Basal-plane Drude plasma energy, lattice parameter a, electron mean free path at 300 K and c-axis phonon-limited resistivity at 300 K of crystals of space group P-62m that contain nitrogen

The table lists the basal-plane Drude plasma energy, lattice parameter a, electron mean free path at 300 K and c-axis phonon-limited resistivity at 300 K of 7 crystals of space group P-62m that contain nitrogen, calculated with PBEsol in the unnamed plane-wave code.

| crystal | basal-plane Drude plasma energy (eV) | a (Å) | electron mean free path at 300 K (nm) | c-axis phonon-limited resistivity at 300 K (μΩ cm) |
|---|---|---|---|---|
| NbN | 3.153 | 5.19 | 22.6 | 16.7 |
| Ta2NbN3 | 3.202 | 5.18 | 28.4 | 13.2 |
| TaN | 3.262 | 5.18 | 33.5 | 10.9 |
| Ta2VN3 | 2.917 | 5.08 | 14.9 | 23.3 |
| TaMo2N3 | 5.381 | 4.98 | 3.9 | 23.5 |
| TaW2N3 | 6.303 | 4.98 | 3.9 | 21.2 |
| VN | 3.254 | 4.86 | 11.7 | 25.3 |

Compared pair by pair, the crystal whose lattice parameter a is larger usually has the lower c-axis phonon-limited resistivity at 300 K. NbN and TaN go against this tendency. NbN has the larger lattice parameter a (5.19 Å against 5.18 Å), yet its c-axis phonon-limited resistivity at 300 K is higher: 16.7 μΩ cm against 10.9 μΩ cm.

NbN and TaN have nearly the same lattice parameter a, 5.19 Å and 5.18 Å, but clearly different c-axis phonon-limited resistivities at 300 K: 16.7 μΩ cm and 10.9 μΩ cm. The lattice parameter a neither rises nor falls all the way along the series VN 4.86 Å, NbN 5.19 Å, TaN 5.18 Å. NbN has the largest lattice parameter a in the table, 5.19 Å, and VN has the smallest lattice parameter a, 4.86 Å.